Here we look at 7 crystals of two elements. Their density of states near the Fermi level and net spin moment per atom were calculated with WC, using GPAW, and are given in the table. Before these calculations, the crystal structures had been relaxed with PBE. Unlike the other columns, the mean atomic mass is taken from the formula and not from the calculations.

| crystal | DOS within 0.2 eV of the Fermi level (states/eV per atom) | net moment per atom (μB) | mean atomic mass (u) |
|---|---|---|---|
| CrTe (NiAs type) | 1.259 | 0.000 | 89.8 |
| CoRh (CsCl type) | 1.578 | 1.512 | 80.9 |
| Mn3Al (Fm-3m) | 1.399 | 0.628 | 47.9 |
| Co2Rh (C2/m) | 1.411 | 1.339 | 73.6 |
| Fe2P (P4/nmm) | 1.003 | 0.876 | 47.6 |
| Co2Ir (C2/m) | 1.452 | 1.115 | 103.4 |
| CoCu (P3m1) | 0.713 | 0.789 | 61.2 |

CoRh comes out with the largest net spin moment per atom in the table, 1.512 μB, while CrTe has the smallest, 0.000 μB. Crystals with a higher density of states near the Fermi level mostly also have a larger net spin moment per atom. CrTe and CoCu depart from this pattern. The density of states near the Fermi level is higher for CrTe (1.259 states/eV per atom) than for CoCu (0.713 states/eV per atom), yet the net spin moment per atom of CrTe, at 0.000 μB, is smaller than the 0.789 μB found for CoCu. Mn3Al (1.399 states/eV per atom) and Co2Rh (1.411 states/eV per atom) hardly differ in density of states near the Fermi level. Their net spin moments per atom, however, are 0.628 μB and 1.339 μB.